# Calculated maximum zone-centre phonon frequency without LO shift and elastic constant C12 of crystals of space group P4/mmm

The 12 crystals of space group P4/mmm below are listed with their maximum zone-centre phonon frequency without LO shift and elastic constant C12, computed by PET-OMat-S in UPET.

```json
[
  {"crystal": "TaNbNi6", "max. phonon at Γ, no LO shift (cm⁻¹)": 239.81, "C12 (GPa)": 180},
  {"crystal": "CoNi6Pd", "max. phonon at Γ, no LO shift (cm⁻¹)": 275.30, "C12 (GPa)": 159},
  {"crystal": "Nb3W", "max. phonon at Γ, no LO shift (cm⁻¹)": 236.42, "C12 (GPa)": 204},
  {"crystal": "Na2AgN", "max. phonon at Γ, no LO shift (cm⁻¹)": 592.20, "C12 (GPa)": 4},
  {"crystal": "MnCoPt6", "max. phonon at Γ, no LO shift (cm⁻¹)": 196.91, "C12 (GPa)": 171},
  {"crystal": "Al2CoPt", "max. phonon at Γ, no LO shift (cm⁻¹)": 405.52, "C12 (GPa)": 169},
  {"crystal": "LaVN2", "max. phonon at Γ, no LO shift (cm⁻¹)": 533.16, "C12 (GPa)": 102},
  {"crystal": "NiRu", "max. phonon at Γ, no LO shift (cm⁻¹)": 230.86, "C12 (GPa)": 186},
  {"crystal": "Al5RhMo2", "max. phonon at Γ, no LO shift (cm⁻¹)": 355.62, "C12 (GPa)": 151},
  {"crystal": "TiTa2Ru3", "max. phonon at Γ, no LO shift (cm⁻¹)": 263.83, "C12 (GPa)": 161},
  {"crystal": "GaCuRe2", "max. phonon at Γ, no LO shift (cm⁻¹)": 252.42, "C12 (GPa)": 223},
  {"crystal": "Mn6AlAgC2", "max. phonon at Γ, no LO shift (cm⁻¹)": 669.61, "C12 (GPa)": 75}
]
```

The table shows a broad inverse relation between elastic constant C12 and maximum zone-centre phonon frequency without LO shift: a higher elastic constant C12 usually accompanies a lower maximum zone-centre phonon frequency without LO shift. A deviation: GaCuRe2 has elastic constant C12 223 GPa and maximum zone-centre phonon frequency without LO shift 252.42 cm⁻¹, while MnCoPt6 has elastic constant C12 171 GPa and maximum zone-centre phonon frequency without LO shift 196.91 cm⁻¹. Although the elastic constant C12 of GaCuRe2 is higher, its maximum zone-centre phonon frequency without LO shift is higher. Similar elastic constant C12 does not imply similar maximum zone-centre phonon frequency without LO shift: MnCoPt6 and Al2CoPt have values of elastic constant C12 of 171 GPa and 169 GPa, yet values of maximum zone-centre phonon frequency without LO shift of 196.91 cm⁻¹ and 405.52 cm⁻¹. Averaged over the 3 crystals that contain aluminium, the maximum zone-centre phonon frequency without LO shift is 476.92 cm⁻¹. The average over the others is 313.43 cm⁻¹. Extremes of maximum zone-centre phonon frequency without LO shift: maximum 669.61 cm⁻¹ (Mn6AlAgC2), minimum 196.91 cm⁻¹ (MnCoPt6).